# Crystals of space group Fm-3m that contain fluorine compared by minimum direct gap and minimum optical phonon frequency

This table gives the minimum direct gap and minimum optical phonon frequency of 8 crystals of space group Fm-3m that contain fluorine. The figures were calculated, using PBEsol within GPAW. The mean atomic mass is simply read off from the formula of each crystal, not obtained from the calculations.

| crystal | minimum direct gap (eV) | min. optical phonon at Γ (cm⁻¹) | mean atomic mass (u) |
|---|---|---|---|
| Rb2NaAlF6 | 7.0 | 95 | 33 |
| Cs2NaAlF6 | 7.0 | 83 | 43 |
| Cs2PdF6 | 2.3 | 59 | 54 |
| K2NaAlF6 | 7.0 | 34 | 24 |
| Rb2SnF6 | 5.7 | −30 | 45 |
| Cs2InBiF6 | 1.8 | −65 | 70 |
| Na3InF6 | 4.9 | −134 | 30 |
| Na2ScAuF6 | 1.2 | −135 | 40 |

The minimum optical phonon frequency and the minimum direct gap tend to rise together: a higher minimum optical phonon frequency mostly goes with a larger minimum direct gap. The trend does not hold for Cs2PdF6 and Rb2SnF6. Although the minimum optical phonon frequency of Cs2PdF6 is higher (59 cm⁻¹ against −30 cm⁻¹), its minimum direct gap of 2.3 eV is smaller than the 5.7 eV of Rb2SnF6. The minimum optical phonon frequency hardly separates Na3InF6 (−134 cm⁻¹) from Na2ScAuF6 (−135 cm⁻¹). The minimum direct gap, by contrast, does: 4.9 eV against 1.2 eV. Down the group the minimum optical phonon frequency does not move monotonically: K2NaAlF6 34 cm⁻¹, Rb2NaAlF6 95 cm⁻¹, Cs2NaAlF6 83 cm⁻¹. Averaged over the 3 crystals that contain aluminium, the minimum optical phonon frequency is 71 cm⁻¹. For the remaining crystals it is −61 cm⁻¹. The phonon frequencies are listed below. Bear in mind that a negative value represents an imaginary frequency, so a structure with one is not stable in this form.